Table of density, lattice parameter a and density of states near the Fermi level for crystals of space group Pm-3

For 13 crystals of space group Pm-3, the density, lattice parameter a and density of states near the Fermi level were calculated in VASP with PBE, and the table collects the results. The mean atomic mass needed no calculation beyond the formula.

```json
[
  {"crystal": "Lu6AuHg", "density (g/cm³)": 11.771, "mean atomic mass (u)": 180.9, "a (Å)": 5.888, "DOS within 0.2 eV of the Fermi level (states/eV per atom)": 1.172},
  {"crystal": "Hf6GaPb", "density (g/cm³)": 13.061, "mean atomic mass (u)": 168.5, "a (Å)": 5.554, "DOS within 0.2 eV of the Fermi level (states/eV per atom)": 1.038},
  {"crystal": "Nb6SnPb", "density (g/cm³)": 9.623, "mean atomic mass (u)": 110.4, "a (Å)": 5.342, "DOS within 0.2 eV of the Fermi level (states/eV per atom)": 1.380},
  {"crystal": "InMo6As", "density (g/cm³)": 9.933, "mean atomic mass (u)": 95.7, "a (Å)": 5.039, "DOS within 0.2 eV of the Fermi level (states/eV per atom)": 0.526},
  {"crystal": "GaMo6As", "density (g/cm³)": 9.802, "mean atomic mass (u)": 90.0, "a (Å)": 4.960, "DOS within 0.2 eV of the Fermi level (states/eV per atom)": 0.469},
  {"crystal": "Nb6AlIn", "density (g/cm³)": 7.982, "mean atomic mass (u)": 87.4, "a (Å)": 5.259, "DOS within 0.2 eV of the Fermi level (states/eV per atom)": 1.496},
  {"crystal": "V6OsGe", "density (g/cm³)": 8.676, "mean atomic mass (u)": 71.1, "a (Å)": 4.774, "DOS within 0.2 eV of the Fermi level (states/eV per atom)": 0.865},
  {"crystal": "V6GeSn", "density (g/cm³)": 7.158, "mean atomic mass (u)": 62.1, "a (Å)": 4.867, "DOS within 0.2 eV of the Fermi level (states/eV per atom)": 1.411},
  {"crystal": "V6RuGe", "density (g/cm³)": 7.348, "mean atomic mass (u)": 59.9, "a (Å)": 4.767, "DOS within 0.2 eV of the Fermi level (states/eV per atom)": 0.913},
  {"crystal": "V6FePd", "density (g/cm³)": 7.342, "mean atomic mass (u)": 58.5, "a (Å)": 4.730, "DOS within 0.2 eV of the Fermi level (states/eV per atom)": 0.848},
  {"crystal": "V6AlSb", "density (g/cm³)": 6.502, "mean atomic mass (u)": 56.8, "a (Å)": 4.878, "DOS within 0.2 eV of the Fermi level (states/eV per atom)": 1.526},
  {"crystal": "V6FeNi", "density (g/cm³)": 6.907, "mean atomic mass (u)": 52.5, "a (Å)": 4.657, "DOS within 0.2 eV of the Fermi level (states/eV per atom)": 0.884},
  {"crystal": "Ti6ZnNi", "density (g/cm³)": 5.467, "mean atomic mass (u)": 51.4, "a (Å)": 4.999, "DOS within 0.2 eV of the Fermi level (states/eV per atom)": 1.353}
]
```

As a tendency, crystals with a higher mean atomic mass also showed a larger lattice parameter a. V6OsGe and Ti6ZnNi went against this. V6OsGe had the higher mean atomic mass, 71.1 u against 51.4 u, but its lattice parameter a, 4.774 Å, was smaller than the 4.999 Å of Ti6ZnNi. Averaged over the 6 crystals that contain vanadium, the lattice parameter a was 4.779 Å, compared with 5.292 Å for the others. For lattice parameter a, the extremes were Lu6AuHg at 5.888 Å and V6FeNi at 4.657 Å.

PBE tends to overestimate volumes slightly, so the densities it gives are usually a little low.